Crystals that contain silver, calculated band gaps

This record gives calculated band gaps for 13 crystals that contain silver. The calculations were run in ABINIT with WC. All calculations used structures previously relaxed at the PBEsol level. The mean atomic mass column was taken from the formula, not from the calculations.

| crystal | structure | mean atomic mass (u) | band gap (eV) |
|---|---|---|---|
| LiAgB2H8 | P3m1 | 12.04 | 3.523 |
| NaAgCl2 | Pmmn | 50.44 | 2.061 |
| LiAgCl2 | Pmmn | 46.43 | 2.031 |
| NaLiAg2Cl4 | Pmm2 | 48.43 | 1.892 |
| AlAgS2 | I-42d | 49.74 | 1.778 |
| AgCNO | R3m | 37.47 | 1.757 |
| InAgW2O8 | P2 | 59.86 | 1.316 |
| AlAgSe2 | I-42d | 73.20 | 1.044 |
| AgCl | rock salt | 71.66 | 0.709 |
| TiAg | P4/nmm | 77.87 | 0.000 |
| CoAg | P4/mmm | 83.40 | 0.000 |
| AlAg | WC type | 67.43 | 0.000 |
| AgO | P4_2/mmc | 61.93 | 0.000 |

In most cases, the crystals with the larger band gap showed the lower mean atomic mass. Against the tendency, NaAgCl2 shows a larger band gap than AgCNO (2.061 eV vs. 1.757 eV), while its mean atomic mass is higher (50.44 u vs. 37.47 u).